### Crystals that contain osmium: formation energies

For 13 crystals that contain osmium, the formation energies were calculated with SevenNet-0, using SevenNet, and the results are collected in the following table. The mean atomic mass given in the table is not a result of the calculations but follows directly from the formula.

| crystal | mean atomic mass (u) | formation energy (eV/atom) |
|---|---|---|
| Li2NbOsO6 (R3) | 39 | -1.92 |
| LiOsO3 (R3c) | 49 | -1.36 |
| LiOsO3 (R-3c) | 49 | -1.34 |
| Ba2NaOsO6 (Fm-3m) | 58 | -2.03 |
| Os2As2O7 (Fd-3m) | 58 | -0.82 |
| Cu2IrOsO6 (R-3) | 61 | -0.69 |
| TaOsSb2O8 (I-4) | 62 | -1.51 |
| Os2Sb2O7 (Fd-3m) | 67 | -1.05 |
| CaOsSeO2 (P4/mmm) | 68 | -1.23 |
| Os2P2NCl (Pc) | 82 | -0.04 |
| Os2Bi2O7 (Fd-3m) | 83 | -1.11 |
| ZrVMnOs (F-43m) | 97 | -0.19 |
| YOs2 (P6_3/mmc) | 156 | -0.32 |

The formation energy and the mean atomic mass rise together in most cases, though not in every pair of crystals. One departure concerns Os2As2O7 and CaOsSeO2. With a formation energy of -0.82 eV/atom, Os2As2O7 exceeds CaOsSeO2 (-1.23 eV/atom), while its mean atomic mass, at 58 u, is lower than that of CaOsSeO2, at 68 u. A mean formation energy of -1.31 eV/atom is found for the 10 crystals that contain oxygen, as against -0.18 eV/atom for the rest of the table.